Computed defect formation energy, density of states near the Fermi level and maximum shift of a host atom for a set of point defects in crystals that contain barium

Listed in this table are 10 point defects in crystals that contain barium, together with their defect formation energy, density of states near the Fermi level and maximum shift of a host atom. All values were calculated with r2SCAN using VASP.

| crystal | crystal structure | defect | defect formation energy (eV) | DOS within 0.4 eV of the Fermi level (states/eV per atom) | max. shift of a host atom (Å) |
|---|---|---|---|---|---|
| BaAu2 | P6/mmm | Au vacancy, cell of 35 atoms | -0.29 | 0.310 | 0.098 |
| BaMg2 | P6_3/mmc | Mg vacancy (12-fold site), cell of 35 atoms | 0.68 | 0.779 | 0.141 |
| BaAlGe | P-6m2 | Al vacancy, cell of 23 atoms | 1.14 | 0.491 | 0.155 |
| BaPtSi3 | I4mm | C interstitial, cell of 26 atoms | 1.26 | 0.313 | 0.458 |
| Ba2IrO4 | I4/mmm | Ir vacancy, cell of 34 atoms | 1.37 | 0.571 | 0.362 |
| BaAl9Fe2 | P6/mmm | Al interstitial, cell of 25 atoms | 1.40 | 0.420 | 1.099 |
| BaNiRuAs2 | I-4m2 | Ba vacancy, cell of 24 atoms | 2.28 | 0.658 | 0.207 |
| Ba2TiNbO6 | P4/mmm | O vacancy (next to 2 Ti), cell of 29 atoms | 6.54 | 0.323 | 0.131 |
| BaCoO3 | P6_3/mmc | Ba vacancy, cell of 29 atoms | 8.66 | 0.324 | 0.085 |
| Ba3Sc2HfO9 | P-3m1 | Ba vacancy (site 1 of 2), cell of 29 atoms | 10.34 | 0.938 | 0.118 |

The values of maximum shift of a host atom lie between 0.085 Å, found for the Ba vacancy in BaCoO3, and 1.099 Å, found for the Al interstitial in BaAl9Fe2. No clear relation between the maximum shift of a host atom and the defect formation energy can be discerned in this table. Each defect is taken to be neutral. In computing its energy, atoms are exchanged with the pure elements.